**Minimum optical phonon frequency, density and elastic constant C11 across a set of crystals that contain gold**

The workflow computed minimum optical phonon frequency, density and elastic constant C11 for 11 crystals that contain gold. It used PET-OMAD-S as the method and UPET 0.3.1 as the program. The results are collected in the following table.

| crystal | min. optical phonon at Γ (cm⁻¹) | density (g/cm³) | C11 (GPa) |
|---|---|---|---|
| Li4Au (R-3m) | 39.2 | 4.253 | 40.1 |
| AuBS2 (I-42d) | 19.6 | 7.227 | 20.5 |
| NbAu3Se4 (P-43m) | 31.3 | 7.557 | 69.0 |
| Li2AuGe (F-43m) | 126.1 | 8.135 | 82.8 |
| TiAlAu (half-Heusler) | 227.5 | 8.172 | 198.4 |
| RbAu3Se2 (P-3m1) | 36.4 | 8.265 | 30.0 |
| YAuPb (half-Heusler) | 112.0 | 10.708 | 110.2 |
| InAgAu (half-Heusler) | 106.7 | 10.726 | 76.2 |
| ScAu2 (I4/mmm) | 98.1 | 13.648 | 155.2 |
| ZrAu2 (I4/mmm) | 109.2 | 14.747 | 166.3 |
| Hf2Au (I4/mmm) | 83.5 | 15.452 | 179.7 |

As a rule, the density is higher in crystals whose elastic constant C11 is higher. Compare TiAlAu with InAgAu. The elastic constant C11 is 198.4 GPa for TiAlAu and 76.2 GPa for InAgAu, so it is higher for TiAlAu. The density is 8.172 g/cm³ for TiAlAu and 10.726 g/cm³ for InAgAu, which is lower for TiAlAu. Another exception is NbAu3Se4 compared with RbAu3Se2. NbAu3Se4 has the higher elastic constant C11, at 69.0 GPa against 30.0 GPa. Its density is nonetheless lower, at 7.557 g/cm³ against 8.265 g/cm³. Of all crystals in the table, Hf2Au has the highest density, with 15.452 g/cm³. Li4Au has the lowest, with 4.253 g/cm³.